Data on change in volume per atom and distance to the site's neighbours for point defects in crystals that contain indium

The table lists change in volume per atom and distance to the site's neighbours for 11 point defects in crystals that contain indium, calculated with SevenNet-l3i5+D3(BJ) in SevenNet.

```
crystal    crystal structure                      defect  change in volume (%)  mean distance to neighbours (Å)
ScAl2InO6                 R3                      25% Si                  -2.7                           1.8221
AlInO3              P6_3/mmc  Mg-doped, cell of 30 atoms                   2.4                           2.0533
Ga2InN3               P6_3mc  Mg-doped, cell of 36 atoms                   0.7                           2.0992
Li2ScInO4              I-4m2  Mn-doped, cell of 32 atoms                   1.9                           2.1979
In2O3                   R-3c                    12.5% Cd                   1.9                           2.3281
Sc3AlInN5                R3m  Hg-doped, cell of 40 atoms                   2.7                           2.3327
GaIn3N4                   Pm                      25% Si                  14.3                           2.4835
InSe                P6_3/mmc  Hf-doped, cell of 32 atoms                  -0.7                           2.6246
GaInSe2                P-6m2  Pb-doped, cell of 32 atoms                   1.8                           2.7906
LiInI2Br2               P2/m  Ge-doped, cell of 24 atoms                  -0.5                           2.8661
InSb                wurtzite                      25% Te                   2.5                           2.9623
```

Sorting the entries by change in volume per atom does not bring the distance to the site's neighbours into any clear order. The distance to the site's neighbours is largest for InSb with 25% Te (2.9623 Å) and smallest for ScAl2InO6 with 25% Si (1.8221 Å).